# Computed Fermi velocity, density of states near the Fermi level and mean nearest-neighbour distance of crystals that contain platinum

The Fermi velocity, density of states near the Fermi level and mean nearest-neighbour distance of 16 crystals that contain platinum, calculated at the TM level with VASP 6.6.1, are listed in the table.

```
crystal     structure  mean Fermi velocity (×10⁵ m/s)  DOS within 0.2 eV of the Fermi level (states/eV per atom)  mean nearest-neighbour distance (Å)
PtSiGe   half-Heusler                            8.72                                                      0.403                                 2.52
AlCuPt2        P4/mmm                            6.18                                                      0.189                                 2.63
NbPtRh2        P4/mmm                            3.71                                                      0.665                                 2.74
PtBi        NiAs type                            8.95                                                      0.467                                 2.81
Ni3Pt      Cu3Au type                            2.75                                                      1.380                                 2.55
PtSn        NiAs type                           10.03                                                      0.355                                 2.73
NbCu2Pt        P4/mmm                            2.97                                                      1.215                                 2.67
CuPt2          I4/mmm                            3.52                                                      1.214                                 2.63
PtRhSi   half-Heusler                            9.00                                                      0.324                                 2.43
TiAl2Pt        P4/mmm                            3.79                                                      0.357                                 2.68
PtSb        NiAs type                            7.51                                                      0.449                                 2.74
CoPtSi   half-Heusler                            6.25                                                      0.461                                 2.36
PdPtSi   half-Heusler                            6.19                                                      0.469                                 2.45
PtAs        NiAs type                            6.31                                                      0.500                                 2.60
NbCo2Pt       Heusler                            2.38                                                      1.516                                 2.59
Fe2PtSn         F-43m                            5.73                                                      0.413                                 2.67
```

Crystals with a higher Fermi velocity tend to show a lower density of states near the Fermi level. One counterexample is found in PtBi, whose Fermi velocity is higher than that of AlCuPt2 (8.95 ×10⁵ m/s against 6.18 ×10⁵ m/s) while its density of states near the Fermi level is higher (0.467 states/eV per atom against 0.189 states/eV per atom).